# Crystals of three elements and their band gap, mean nearest-neighbour distance and effective hole mass

The calculations cover 20 crystals of three elements. They were run with r2SCAN+D4 in the unnamed plane-wave code. The table collects the resulting band gap, mean nearest-neighbour distance and effective hole mass.

| crystal | band gap (eV) | mean nearest-neighbour distance (Å) | hole mass (mₑ) |
|---|---|---|---|
| BaSrO4 (Cmmm) | 3.07 | 1.866 | 2.6 |
| TeH8C13 (P2/c) | 2.28 | 1.200 | 2.3 |
| AlGaO3 (R32) | 5.05 | 1.886 | 1.5 |
| Ag2SO4 (Fddd) | 1.70 | 1.736 | 1.3 |
| Al2Se2S (Imm2) | 2.69 | 2.277 | 1.2 |
| Sr3Al2O6 (I4/mmm) | 2.67 | 2.031 | 1.1 |
| SrCd2O3 (Immm) | 0.54 | 2.279 | 1.1 |
| SrZn2O3 (Immm) | 1.90 | 2.098 | 1.0 |
| LiAlS2 (P6_3/mmc) | 2.39 | 2.286 | 0.8 |
| CuAg3Br4 (P-43m) | 0.91 | 2.534 | 0.8 |
| B3PN2 (Cmc2_1) | 3.34 | 1.653 | 0.7 |
| Mg5ZnSe6 (R3) | 3.08 | 2.516 | 0.6 |
| B6P5N (P31m) | 0.99 | 1.796 | 0.4 |
| AgAuO (Cmme) | 0.78 | 2.045 | 0.4 |
| GaInSe2 (P6_3mc) | 0.96 | 2.556 | 0.3 |
| GaAuS2 (I-42d) | 0.41 | 2.339 | 0.2 |
| GaAlAs2 (P-4m2) | 1.50 | 2.447 | 0.2 |
| Ga2AsP (P2_1/m) | 0.69 | 2.347 | 0.2 |
| ZnHgSe2 (Pna2_1) | 0.54 | 2.497 | 0.2 |
| GaAlSb2 (Pmn2_1) | 1.07 | 2.649 | 0.1 |

- BaSrO4 has the largest effective hole mass here, 2.6 mₑ. GaAlSb2 has the smallest, 0.1 mₑ.
- A larger mean nearest-neighbour distance usually means a smaller effective hole mass in this table. The link is a tendency, not an exact one.
- One exception is SrCd2O3 against B6P5N. SrCd2O3 has the larger mean nearest-neighbour distance (2.279 Å against 1.796 Å). Yet its effective hole mass is larger: 1.1 mₑ against 0.4 mₑ.
- For BaSrO4 and AlGaO3, the mean nearest-neighbour distance nearly matches, at 1.866 Å and 1.886 Å. The effective hole mass clearly does not, at 2.6 mₑ and 1.5 mₑ.